# Calculated defect formation energy, outward shift of the neighbours and maximum shift of a host atom of point defects in crystals that contain magnesium

The table lists 7 point defects in crystals that contain magnesium with their defect formation energy, outward shift of the neighbours and maximum shift of a host atom. All values were calculated with PET-OMat-S in UPET.

| crystal | crystal structure | defect | defect formation energy (eV) | mean outward shift of neighbours (Å) | max. shift of a host atom (Å) |
|---|---|---|---|---|---|
| MgSiP2 | I-42d | P vacancy, cell of 31 atoms | 2.7 | −0.21 | 0.353 |
| MgZnO2 | P3m1 | Mg vacancy (site 1 of 3), cell of 35 atoms | 8.0 | 0.31 | 0.315 |
| Mg2Zn5O7 | R3m | Zn vacancy (site 3 of 5), cell of 41 atoms | 5.2 | 0.24 | 0.245 |
| MgBe2As2 | P-3m1 | Be-on-Mg antisite, cell of 45 atoms | 1.7 | −0.02 | 0.142 |
| MgZnSe2 | P3m1 | Mg vacancy (site 3 of 3), cell of 35 atoms | 4.5 | −0.10 | 0.111 |
| MgCd3Te4 | P3m1 | Cd-on-Mg antisite, cell of 32 atoms | 0.8 | 0.04 | 0.054 |
| MgAl2 | I4/mmm | Al-on-Mg antisite, cell of 27 atoms | 0.0 | −0.03 | 0.031 |

At the top of the range in defect formation energy is the Mg vacancy in MgZnO2, with 8.0 eV. At the bottom is the Al-on-Mg antisite in MgAl2, with 0.0 eV. Crystals with a larger maximum shift of a host atom mostly have a higher defect formation energy as well. The P vacancy in MgSiP2 and the Zn vacancy in Mg2Zn5O7 break the tendency. With 0.353 Å, the P vacancy in MgSiP2 has a larger maximum shift of a host atom than the Zn vacancy in Mg2Zn5O7, which has 0.245 Å. Yet the defect formation energy of the P vacancy in MgSiP2, 2.7 eV, is lower than that of the Zn vacancy in Mg2Zn5O7, 5.2 eV. The 3 crystals that contain zinc have a mean defect formation energy of 5.9 eV. The others have a mean of 1.3 eV. The defects are neutral. Their energies are for atoms exchanged with the pure elements.